Using VASP at the LDA level, we obtain the band gaps of 13 crystals of space group C2/m that contain sulfur, listed in the table. We first relax all structures with r2SCAN+D3(BJ) and then run the calculations on them. The column for the mean atomic mass follows from each formula and needs no calculation.

| crystal | band gap (eV) | mean atomic mass (u) |
|---|---|---|
| Hf2TiS6 | 0.35 | 66.36 |
| Nb2PdSe2S4 | 0.00 | 64.27 |
| Pt2Sn3S10 | 1.26 | 71.13 |
| HfTaNb2S8 | 0.00 | 66.81 |
| ReWS4 | 0.00 | 83.05 |
| ZrSi3S8 | 0.00 | 36.00 |
| AsS2 | 0.88 | 46.35 |
| PS2 | 0.65 | 31.70 |
| ZrSeS | 0.50 | 67.42 |
| Nb2PdS6 | 0.00 | 53.84 |
| Sn2SeS3 | 0.77 | 68.76 |
| In4Se3S | 0.34 | 91.03 |
| BiS2 | 0.92 | 91.03 |

Grouping the 3 crystals that contain niobium gives a mean band gap of 0.00 eV. Outside this group the mean is 0.57 eV. Comparing the mean atomic mass with the band gap, we see no consistent pattern.